We calculate the distance to the site's neighbours and change in volume per atom of 13 point defects in crystals that contain gold with PBEsol, using the unnamed code, and collect the results below.

```
crystal     crystal structure                      defect  mean distance to neighbours (Å)  change in volume (%)
Ca3Au3Sb2P                P-6                       25% S                            2.916                 -1.12
TiAu                   P4/nmm  Pd-doped, cell of 32 atoms                            2.946                 -0.41
In3Au4Sn3                P3m1                    8.33% Pt                            2.777                 -0.99
K2AuBr4                P4/mmm  Rb-doped, cell of 28 atoms                            3.451                  1.23
LaAuPb                 P6_3mc   Y-doped, cell of 24 atoms                            3.453                 -1.00
Ni4CuAuSn2               R-3m                    6.25% Fe                            2.753                  0.30
AuSn                NiAs type  Ru-doped, cell of 32 atoms                            2.729                 -1.58
Cs2CuAuO2                C2/m  Zn-doped, cell of 36 atoms                            1.820                  0.85
Zn6Ni5Au                 Pmmm  Pd-doped, cell of 24 atoms                            2.610                  1.71
Ti2CuAuSi4              P-4m2  Ta-doped, cell of 32 atoms                            2.787                  0.42
Cu5Au3Sn8                P2/m                    6.25% Ga                            2.669                 -1.19
In3Au2Sn                 R-3m                      25% Cd                            2.953                  3.09
Cs4AgAu3O4               Fmm2  Pb-doped, cell of 36 atoms                            2.214                  2.08
```

- The table shows no clear relation between the change in volume per atom and the distance to the site's neighbours.
- The change in volume per atom hardly separates In3Au4Sn3 with 8.33% Pt (-0.99 %) from Y-doped LaAuPb (-1.00 %), while the distance to the site's neighbours does: 2.777 Å against 3.453 Å.
- At 3.453 Å, the distance to the site's neighbours of Y-doped LaAuPb is the largest in the set. Zn-doped Cs2CuAuO2 has the smallest, 1.820 Å.